# Hafnium-doped crystals that contain oxygen: change in volume per atom, distance to the site's neighbours and substitution energy

UPET calculations with PET-MAD-S 1.6 gave the change in volume per atom, distance to the site's neighbours and substitution energy of the 7 hafnium-doped crystals that contain oxygen tabulated below.

| crystal | crystal structure | defect | change in volume (%) | mean distance to neighbours (Å) | substitution energy (eV) |
|---|---|---|---|---|---|
| ZrWCO | R3m | Hf-doped, cell of 28 atoms | -0.82 | 2.227 | -0.204 |
| Ba2ZrTaO6 | Fm-3m | Hf-doped, cell of 40 atoms | -0.26 | 2.102 | -0.248 |
| Ti3WO8 | Cmmm | Hf-doped, cell of 24 atoms | 2.42 | 2.077 | -1.104 |
| TaNbO5 | P2/m | Hf-doped, cell of 28 atoms | 1.41 | 2.069 | 0.144 |
| K2NbSbO6 | P4/mmm | Hf-doped, cell of 40 atoms | 1.36 | 2.067 | -0.523 |
| BaSr2Ti3O9 | P-3m1 | Hf-doped, cell of 30 atoms | 2.59 | 2.056 | -0.776 |
| TiO2 | I4_1/amd | Hf-doped, −1% biaxial strain in the (001) plane, cell of 30 atoms | 2.17 | 2.044 | -0.889 |

Crystals with a larger change in volume per atom mostly have a lower substitution energy. Hf-doped TaNbO5 and Hf-doped Ba2ZrTaO6 run against the tendency. Hf-doped TaNbO5 has the larger change in volume per atom, 1.41 % against -0.26 %, yet the higher substitution energy, 0.144 eV against -0.248 eV. Hf-doped BaSr2Ti3O9 has the largest change in volume per atom in the table (2.59 %), Hf-doped ZrWCO the smallest change in volume per atom (-0.82 %).

The energies given are for neutral defects, taking the pure elements as the source and sink of exchanged atoms.